For each of 9 point defects in crystals that contain tungsten, the table gives the distance to the site's neighbours and density of states near the Fermi level as calculated with PBEsol in VASP 6.6.1.

\begin{tabular}{lrrrr}
\hline
crystal & crystal structure & defect & mean distance to neighbours (Å) & DOS within 0.4 eV of the Fermi level (states/eV per atom) \\
\hline
HfW2 & cubic Laves & Ti-doped, cell of 24 atoms & 3.1353 & 0.45 \\
Ta2W2Mo & R3m & Ag-doped, cell of 35 atoms & 2.7882 & 0.58 \\
CoWP & Pnma & Hf-doped, cell of 24 atoms & 2.7725 & 0.64 \\
WMo2 & I4/mmm & Ta-doped, cell of 27 atoms & 2.7420 & 0.57 \\
WMo3 & Immm & 6.67\% Ta & 2.7394 & 0.55 \\
TaWSi3Ge & Amm2 & Zn-doped, cell of 36 atoms & 2.6902 & 0.29 \\
W3MoSi8 & Cmmm & Ta-doped, cell of 36 atoms & 2.6249 & 0.19 \\
WMoN2 & P3m1 & Mn-doped, cell of 32 atoms & 2.2045 & 0.40 \\
HfWO5 & Pm & 5\% N & 2.0826 & 0.19 \\
\hline
\end{tabular}

Crystals with a larger distance to the site's neighbours tend to have a higher density of states near the Fermi level. The trend does not hold for Ti-doped HfW2 relative to Hf-doped CoWP: distance to the site's neighbours 3.1353 Å against 2.7725 Å, density of states near the Fermi level 0.45 states/eV per atom against 0.64 states/eV per atom. The crystal with the larger distance to the site's neighbours thus has the lower density of states near the Fermi level.